Listed below are the minimum direct gap, ionisation energy and electron affinity of 9 sheets that contain tellurium, as calculated with r2SCAN in GPAW. The calculations were carried out on structures that had already been relaxed with rev-vdW-DF2.

```
crystal                             form  minimum direct gap (eV)  ionisation energy (eV)  electron affinity (eV)
WTeSe                           4 layers                      0.8                    3.59                     3.2
Pb2TeSe                     single layer                      1.2                    4.50                     3.4
WTe2                parallel, Te over Te                      1.2                    4.79                     3.6
WMoTe2Se2                   single layer                      1.4                    5.05                     3.7
Ge2TeSe                     single layer                      0.8                    4.35                     3.7
WMoTe4                          2 layers                      1.1                    4.86                     3.8
MoTe2            turned 180°, Te over Te                      1.2                    5.01                     3.8
SnTe                            2 layers                      0.4                    4.31                     4.0
SnSb2Te4   parallel, Te over a deeper Te                      0.5                    4.69                     4.2
```

The minimum direct gap is largest for WMoTe2Se2 (1.4 eV) and smallest for SnTe (0.4 eV). A broad positive relation between minimum direct gap and ionisation energy is seen: the crystals with a larger minimum direct gap mostly show a higher ionisation energy.

The tendency does not hold for Pb2TeSe and WMoTe4. With a minimum direct gap of 1.2 eV, Pb2TeSe exceeds WMoTe4 (1.1 eV), but its ionisation energy, 4.50 eV, is lower than that of WMoTe4, 4.86 eV. When the table is divided into the 3 crystals that contain molybdenum and the others, mean minimum direct gaps of 1.2 eV and 0.8 eV are found, respectively.